### Table of mean nearest-neighbour distance and net spin moment per atom for crystals of three elements

This table gives the mean nearest-neighbour distance and net spin moment per atom of 9 crystals of three elements. The values come from PBEsol calculations run in VASP. The column with the mean atomic mass comes from the formula alone.

| crystal | structure | mean nearest-neighbour distance (Å) | net moment per atom (μB) | mean atomic mass (u) |
|---|---|---|---|---|
| Gd2SO2 | P-3m1 | 2.403 | 2.8 | 76 |
| MgCo3O4 | Amm2 | 1.913 | 1.1 | 33 |
| FeNi4Pt | P3m1 | 2.462 | 0.9 | 81 |
| NaVO2 | R-3m | 2.107 | 0.5 | 26 |
| TiCrO3 | R-3 | 1.971 | 0.4 | 30 |
| Fe3PtB4 | Imm2 | 1.975 | 0.4 | 51 |
| YVO3 | Pnma | 2.033 | 0.4 | 38 |
| Zn2RhRu | Heusler | 2.581 | 0.2 | 84 |
| CoPO3 | P4mm | 1.849 | 0.0 | 28 |

Crystals with a higher mean atomic mass mostly have a larger mean nearest-neighbour distance as well. This is a tendency, and exceptions occur. MgCo3O4 and NaVO2 go against this tendency. MgCo3O4 has the higher mean atomic mass of the two (33 u against 26 u). Yet its mean nearest-neighbour distance is smaller (1.913 Å against 2.107 Å). Zn2RhRu has the largest mean nearest-neighbour distance, with 2.581 Å. CoPO3 has the smallest, with 1.849 Å.